Calculated density and mean nearest-neighbour distance for crystals of space group C2/m

This table holds calculated density and mean nearest-neighbour distance for 11 crystals of space group C2/m. The calculations used PBEsol and were run in GPAW 26.7.0. Unlike the other columns, the mean atomic mass follows from the formula alone and needs no calculation.

```
crystal       density (g/cm³)  mean nearest-neighbour distance (Å)  mean atomic mass (u)
Pb8TeSe7                8.403                               3.0488                 146.1
Pb4TeSeS2               8.146                               2.9986                 137.4
Zn2CdGeSn2O8            6.352                               2.0562                  48.7
AlGaCu2O4               5.632                               1.8832                  36.0
HfSn3O8                 7.486                               2.0623                  55.2
Hf4CuAg                12.830                               2.8697                 147.6
YSc3In2P2N4             5.322                               2.2846                  47.6
Sr2TaAlTe6              6.204                               2.8491                 114.9
K2BaSnO4                4.827                               2.3058                  49.8
Tl2BiSbS4               7.107                               2.8530                 108.5
WMoSi2Ge2               9.434                               2.6299                  80.2
```

At the top of the density range is Hf4CuAg with 12.830 g/cm³, and at the bottom is K2BaSnO4 with 4.827 g/cm³. Where the density is higher, the mean atomic mass is mostly higher too. Against this trend, HfSn3O8 has a mean atomic mass of 55.2 u, which is lower than the 114.9 u of Sr2TaAlTe6, although its density of 7.486 g/cm³ is higher than the 6.204 g/cm³ of Sr2TaAlTe6. The volume per atom of Sr2TaAlTe6 is 30.7 Å³, while that of HfSn3O8 is 12.2 Å³. This difference is why Sr2TaAlTe6 is less dense despite its heavier atoms. The same kind of exception appears when I compare AlGaCu2O4 with K2BaSnO4. The density of AlGaCu2O4 is 5.632 g/cm³ and that of K2BaSnO4 is 4.827 g/cm³, so AlGaCu2O4 has the higher density. Even so, the mean atomic mass of AlGaCu2O4 (36.0 u) is lower than that of K2BaSnO4 (49.8 u). K2BaSnO4 is the less dense of the two even though its atoms are heavier. They take up more room, 17.1 Å³ per atom against 10.6 Å³ for AlGaCu2O4, and this is what decides it.